The table below gives the defect formation energy, outward shift of the neighbours and maximum shift of a host atom of 10 point defects in crystals that contain tin, as calculated with PET-OMAD-S in UPET 0.3.1.

| crystal | crystal structure | defect | defect formation energy (eV) | mean outward shift of neighbours (Å) | max. shift of a host atom (Å) |
|---|---|---|---|---|---|
| SiGe2Sn | Cm | Si-on-Ge antisite (site 4 of 4), cell of 32 atoms | 0.09 | -0.039 | 0.041 |
| Cu2Ag10Sn3Sb | Pm | Sb-on-Sn antisite (site 3 of 3), cell of 32 atoms | 0.28 | 0.020 | 0.044 |
| SnPbSeS | R3m | Sn-on-Pb antisite, cell of 28 atoms | 0.18 | -0.053 | 0.069 |
| Li2Ag4GeSn | R-3m | Ag-on-Ge antisite, cell of 32 atoms | 0.16 | 0.064 | 0.084 |
| MgCuSn | half-Heusler | Sn vacancy, cell of 23 atoms | 2.29 | 0.125 | 0.125 |
| CuSnPF | P4/mmm | Cu vacancy, cell of 31 atoms | -0.21 | 0.060 | 0.135 |
| SiGe4Sn | Cm | Sn-on-Ge antisite (site 8 of 8), cell of 36 atoms | 0.15 | 0.128 | 0.144 |
| Si3GeSnC3 | P3m1 | Si vacancy (site 2 of 3), cell of 31 atoms | -0.11 | 0.075 | 0.372 |
| TaSiSnC | Pmm2 | Ta vacancy, cell of 31 atoms | 1.11 | 0.149 | 0.432 |
| HfWSi4Sn2O16 | P-4m2 | W-on-Si antisite (site 2 of 3), cell of 24 atoms | 5.22 | 0.189 | 0.742 |

A tendency can be seen for the maximum shift of a host atom to be larger where the outward shift of the neighbours is larger. Against this tendency, the Si-on-Ge antisite in SiGe2Sn has a larger outward shift of the neighbours than the Sn-on-Pb antisite in SnPbSeS (-0.039 Å against -0.053 Å) and still a smaller maximum shift of a host atom (0.041 Å against 0.069 Å). The outward shift of the neighbours ranges from -0.053 Å for the Sn-on-Pb antisite in SnPbSeS to 0.189 Å for the W-on-Si antisite in HfWSi4Sn2O16. Only neutral defects were considered, and their energies were obtained for atoms exchanged with the pure elements.